Lattice parameter b, net spin moment per atom and lattice parameter a calculated for crystals of space group Pmmm that contain palladium

Listed below are 15 crystals of space group Pmmm that contain palladium together with their lattice parameter b, net spin moment per atom and lattice parameter a. These quantities were computed at the PBE level, and SIESTA was used for all calculations.

| crystal | b (Å) | net moment per atom (μB) | a (Å) |
|---|---|---|---|
| CoNiPdPt | 3.8123 | 0.879 | 3.649 |
| MnNi4Pd2Pt | 3.7616 | 0.905 | 3.639 |
| Co2Ni4PdPt | 3.6734 | 0.917 | 3.632 |
| FePd2Pt | 3.8730 | 1.017 | 2.752 |
| FeNiPdPt | 3.8461 | 1.186 | 3.684 |
| Fe2Ni4PdPt | 3.6781 | 1.200 | 3.668 |
| MnNiPdPt | 3.8726 | 1.209 | 3.712 |
| FeNiPdRh | 3.7824 | 1.248 | 3.631 |
| Mn2Ni4PdPt | 3.7127 | 1.250 | 3.687 |
| FeCoNiPd | 3.6387 | 1.422 | 3.610 |
| MnFeCo2Ni2Pd2 | 3.6724 | 1.484 | 3.665 |
| MnCo4Pd2Pt | 3.7509 | 1.484 | 3.715 |
| MnCoNiPd | 3.7213 | 1.546 | 3.686 |
| Fe2PdPt | 3.7638 | 1.681 | 2.723 |
| MnFe4Pd2Pt | 3.8302 | 2.041 | 3.751 |

The net spin moment per atom does not vary in any systematic way with the lattice parameter b for these crystals. Averaged over the 6 crystals that contain cobalt, the lattice parameter b is 3.7115 Å. For the rest of the table, the average is 3.7912 Å. The largest lattice parameter b in the table is found for FePd2Pt (3.8730 Å), and the smallest for FeCoNiPd (3.6387 Å). Although MnNi4Pd2Pt and Fe2PdPt have nearly equal values of the lattice parameter b, 3.7616 Å and 3.7638 Å, the net spin moment per atom is 0.905 μB for MnNi4Pd2Pt and 1.681 μB for Fe2PdPt.